### Volume per atom and density of crystals of space group P4/mmm

We report the volume per atom and density of 12 crystals of space group P4/mmm. The values were obtained from SevenNet-0 calculations in SevenNet. The mean atomic mass follows from the formula alone and does not come from the calculations.

| crystal | volume per atom (Å³) | mean atomic mass (u) | density (g/cm³) |
|---|---|---|---|
| Ce2AlRuO6 | 11.5 | 50 | 7.27 |
| Mn6GaSnC2 | 11.6 | 54 | 7.78 |
| BaSrTi2O6 | 12.7 | 42 | 5.45 |
| K2TaSbO6 | 13.1 | 48 | 6.04 |
| BaRu2PbO6 | 13.1 | 64 | 8.13 |
| HfSn3O6 | 14.1 | 63 | 7.45 |
| Ca2TaTlO6 | 14.3 | 56 | 6.54 |
| InH2F | 15.5 | 34 | 3.65 |
| TiTaP2 | 15.6 | 73 | 7.74 |
| Ba4ZrHfPb2O12 | 15.7 | 71 | 7.52 |
| HfNbW2Mo4 | 16.8 | 128 | 12.64 |
| AuPt | 16.8 | 196 | 19.36 |

On the whole, the volume per atom and the mean atomic mass rise together, with a larger volume per atom mostly matching a higher mean atomic mass. The tendency does not hold for InH2F and Mn6GaSnC2. Although InH2F has a larger volume per atom, 15.5 Å³ compared with 11.6 Å³, its mean atomic mass of 34 u is lower than the 54 u of Mn6GaSnC2.

The same kind of deviation occurs for BaSrTi2O6 and Ce2AlRuO6. BaSrTi2O6 shows the larger volume per atom of the two, 12.7 Å³ compared with 11.5 Å³. Its mean atomic mass is still lower than that of Ce2AlRuO6, 42 u compared with 50 u. The 7 crystals that contain oxygen have a mean volume per atom of 13.5 Å³, compared with 15.3 Å³ for the others.